**Ionisation energy, minimum direct gap, mean nearest-neighbour distance and electron affinity: results for films that contain oxygen**

For 13 films that contain oxygen, we calculated ionisation energy, minimum direct gap, mean nearest-neighbour distance and electron affinity with r2SCAN in VASP. The results are in the table.

| crystal | crystal structure | film | ionisation energy (eV) | minimum direct gap (eV) | mean nearest-neighbour distance (Å) | electron affinity (eV) |
|---|---|---|---|---|---|---|
| LaOF(0001) | R-3m | 6.7 Å | 5.78 | 5.074 | 2.4248 | 1.1 |
| BaCeO3(001) | Pnma | 12.4 Å | 5.32 | 2.296 | 2.2882 | 3.0 |
| Sc2O3(0001) | P-3m1 | 5.6 Å | 7.41 | 4.455 | 2.1240 | 3.0 |
| PbO2(001) | rutile | 6.8 Å | 7.11 | 0.384 | 2.0903 | 6.7 |
| HfSnO4(001) | P2_1/c | 8.0 Å | 6.85 | 2.971 | 2.0024 | 3.9 |
| ZrO2(110) | I4_1/amd | 5.7 Å | 6.94 | 4.406 | 1.9686 | 2.5 |
| Ba2MgSO6(110) | Fm-3m | 8.2 Å | 5.17 | 1.633 | 1.9427 | 3.5 |
| ScTaO4(010) | P-1 | 5.1 Å | 4.03 | 3.103 | 1.9380 | 0.9 |
| LiScO2(001) | P4_12_12 | 8.2 Å | 5.24 | 3.938 | 1.9240 | 1.3 |
| ScNbO4(001) | P2/c | 7.6 Å | 6.77 | 3.186 | 1.9185 | 3.6 |
| ScAlO3(11-20) | R3c | 7.6 Å | 6.84 | 4.273 | 1.8935 | 2.6 |
| TiO2(001) | Pbcn | 9.8 Å | 7.28 | 2.891 | 1.8372 | 4.4 |
| CaSO4(100) | Cmcm | 10.5 Å | 7.77 | 6.542 | 1.6204 | 1.3 |

PbO2(001) has the largest electron affinity, at 6.7 eV. ScTaO4(010) has the smallest electron affinity, at 0.9 eV. Crystals with a larger minimum direct gap mostly have a smaller electron affinity. Sc2O3(0001) and ScTaO4(010) break the trend. With 4.455 eV, the minimum direct gap of Sc2O3(0001) is larger than the 3.103 eV of ScTaO4(010). The electron affinity of Sc2O3(0001) is larger, though: 3.0 eV against 0.9 eV.